### Computed electron affinity, mean nearest-neighbour distance and minimum direct gap across films with (11-20) faces that contain sulfur

Here we look at 16 films with (11-20) faces that contain sulfur. Their electron affinity, mean nearest-neighbour distance and minimum direct gap were calculated in VASP with PBEsol, and the table below shows the results.

| crystal | crystal structure | film | electron affinity (eV) | mean nearest-neighbour distance (Å) | minimum direct gap (eV) |
|---|---|---|---|---|---|
| MgZn2S3(11-20) | P3m1 | 3.9 Å | 3.3 | 2.251 | 2.914 |
| MgZn2CdS4(11-20) | R3m | 3.9 Å | 3.4 | 2.285 | 2.779 |
| Y2SO2(11-20) | P-3m1 | 7.5 Å | 2.0 | 2.277 | 2.642 |
| Zn4SeS3(11-20) | P3m1 | 7.7 Å | 3.6 | 2.281 | 2.482 |
| Zn3HgS4(11-20) | P3m1 | 5.8 Å | 3.9 | 2.294 | 2.142 |
| Cd5Te4S(11-20) | R3m | 4.5 Å | 3.5 | 2.658 | 2.000 |
| Ga4CdAs4S(11-20) | R3m | 4.0 Å | 3.7 | 2.372 | 1.947 |
| CdHgS2(11-20) | P3m1 | 6.2 Å | 4.3 | 2.468 | 1.677 |
| Pb2SeS(11-20) | P3m1 | 7.6 Å | 3.1 | 2.727 | 1.652 |
| Mg2ZnS3(11-20) | P-3m1 | 7.3 Å | 3.7 | 2.369 | 1.596 |
| Mg3Hg2SeS4(11-20) | R3m | 8.2 Å | 4.2 | 2.437 | 1.567 |
| CdHgSeS(11-20) | P3m1 | 6.4 Å | 4.3 | 2.507 | 1.518 |
| Cd4HgS5(11-20) | R3m | 8.3 Å | 4.5 | 2.472 | 1.409 |
| Mg2ZnCdS4(11-20) | R-3m | 7.4 Å | 4.2 | 2.406 | 1.100 |
| ScInTeS(11-20) | – | 7 Å, Te at the surface | 4.0 | 2.679 | 0.787 |
| Ge4SnTe2S3(11-20) | R3m | 6.0 Å | 4.2 | 2.486 | 0.615 |

The electron affinity is largest for Cd4HgS5(11-20), at 4.5 eV, and smallest for Y2SO2(11-20), at 2.0 eV. There is a general tendency in the table for the minimum direct gap to decrease as the electron affinity increases. You can see an exception in CdHgS2(11-20) and ScInTeS(11-20): CdHgS2(11-20) has the larger electron affinity of the two, 4.3 eV compared with 4.0 eV, and still its minimum direct gap (1.677 eV) is larger than that of ScInTeS(11-20) (0.787 eV). If we split the table into the 5 crystals that contain mercury and the remaining ones, the mean electron affinity is 4.2 eV for the first group and 3.5 eV for the second.